The table lists the density, elastic constant C33 and mean nearest-neighbour distance of 11 crystals of space group R3m, calculated with PET-OMAD-S in UPET 0.3.1.

| crystal | density (g/cm³) | C33 (GPa) | mean nearest-neighbour distance (Å) |
|---|---|---|---|
| Mg4Si3SnN8 | 3.7 | 296 | 1.827 |
| Al2PN | 2.7 | 271 | 2.027 |
| YSc2In2N5 | 6.5 | 335 | 2.289 |
| Al8SbAsP6 | 2.9 | 146 | 2.387 |
| Al2AsP | 3.1 | 142 | 2.392 |
| AlGaSbP | 4.3 | 120 | 2.432 |
| Cd2TeS | 5.5 | 80 | 2.596 |
| Cd2AsCl | 4.8 | 28 | 2.598 |
| AlIn4Sb2As3 | 5.4 | 92 | 2.621 |
| Cd4HgRh2Si | 9.6 | 66 | 2.644 |
| AgSbSeS | 6.6 | 78 | 2.735 |

- As a rule, a higher elastic constant C33 goes with a smaller mean nearest-neighbour distance, though the pattern is not strict.
- One counterexample is AgSbSeS, whose elastic constant C33 of 78 GPa is higher than that of Cd2AsCl (28 GPa), although its mean nearest-neighbour distance, 2.735 Å, is larger than the 2.598 Å of Cd2AsCl.
- Among these crystals, the elastic constant C33 is highest for YSc2In2N5 and lowest for Cd2AsCl, at 335 GPa and 28 GPa respectively.
- On average, the elastic constant C33 is 301 GPa for the 3 crystals that contain nitrogen and 94 GPa for the rest.

Not all of these crystals have necessarily been made. Such calculations cannot tell which can be, and some exist only on paper.